Table of volume per atom and formation energy for crystals of space group Pmm2

Listed below are 13 crystals of space group Pmm2 with their volume per atom and formation energy. All values were computed with MACE-MPA-0 using MACE.

```
crystal       volume per atom (Å³)  formation energy (eV/atom)
Zr4SeO7                      14.14                      -3.108
AuSn2AsO6                    13.71                      -1.099
FeNiCuPd                     12.79                       0.008
Ca2Li2SbAs                   23.75                      -0.855
YGaIn2Sb4                    27.48                      -0.190
Ga3InSb4                     31.30                      -0.145
CoNiCu2                      11.41                       0.039
SiGe2Sn                      25.18                       0.072
ZrHfSn2O8                    21.20                      -2.542
Cd2Sn2TeSeS2                 25.93                      -0.391
Nb2WMo                       16.91                      -0.064
PtRu3                        14.15                       0.043
Ga4As3P                      22.89                      -0.371
```

The data give no clear trend of formation energy with volume per atom. Zr4SeO7 and PtRu3 are close in volume per atom, at 14.14 Å³ and 14.15 Å³, yet well apart in formation energy, at -3.108 eV/atom and 0.043 eV/atom. Dividing the table by whether the crystals contain antimony gives 3 crystals with a mean volume per atom of 27.51 Å³ and a remainder with a mean of 17.83 Å³. Of all entries, Ga3InSb4 has the largest volume per atom, at 31.30 Å³. CoNiCu2 has the smallest, at 11.41 Å³.